The table lists the density, net spin moment per atom and volume per atom of 7 crystals that contain phosphorus, calculated with PBE in the unnamed plane-wave code.

```
crystal      structure  density (g/cm³)  net moment per atom (μB)  volume per atom (Å³)
AlFe6PN2         I-42m             6.89                      0.47                 10.15
Cu2P2O7           C2/m             3.87                      0.17                 11.76
VP2O7             P2_1             2.85                      0.10                 13.12
Li4VMnCo2P4      I-42m             3.72                      0.18                 13.95
CaCoPdP2         I-4m2             5.70                      0.00                 15.57
Ca3TiP2C         P-6m2             2.57                      0.00                 22.35
KCrP2S7             C2             2.26                      0.27                 25.16
```

The volume per atom ranges from 10.15 Å³ for AlFe6PN2 to 25.16 Å³ for KCrP2S7. On the whole, the volume per atom falls as the density rises, though the trend admits exceptions. CaCoPdP2 has a higher density than VP2O7 (5.70 g/cm³ against 2.85 g/cm³), yet its volume per atom is larger, at 15.57 Å³ against 13.12 Å³. The higher density of CaCoPdP2 compared with VP2O7 follows entirely from its greater mean atomic mass, 53 u against 22 u, which outweighs its larger volume per atom.